Here are 10 crystals of space group R-3c with their entropy at 298 K and elastic constant C33. Every value comes from a PET-OMAD-S calculation run in UPET 0.3.1.

| crystal | entropy at 298 K (J/(K·mol of atoms)) | C33 (GPa) |
|---|---|---|
| Ga2Se3 | 38.9 | 113 |
| In2S3 | 32.8 | 108 |
| Ga2S3 | 29.4 | 147 |
| NaNO3 | 22.0 | 34 |
| GaF3 | 22.0 | 125 |
| Ti2O3 | 18.3 | 296 |
| ZnCO3 | 16.3 | 163 |
| InBO3 | 16.0 | 186 |
| GaBO3 | 13.3 | 280 |
| Al2O3 | 10.5 | 443 |

There is a clear tendency here for a higher entropy at 298 K to come with a lower elastic constant C33. Not every crystal fits. Ga2Se3 has an entropy at 298 K of 38.9 J/(K·mol of atoms) and NaNO3 one of 22.0 J/(K·mol of atoms), so the entropy at 298 K of Ga2Se3 is higher. Yet the elastic constant C33 of Ga2Se3 is higher: 113 GPa against 34 GPa. Split the table in two. The 6 crystals that contain oxygen average 234 GPa in elastic constant C33, the others 123 GPa. Of all the crystals here, Al2O3 has the highest elastic constant C33 (443 GPa) and NaNO3 the lowest (34 GPa).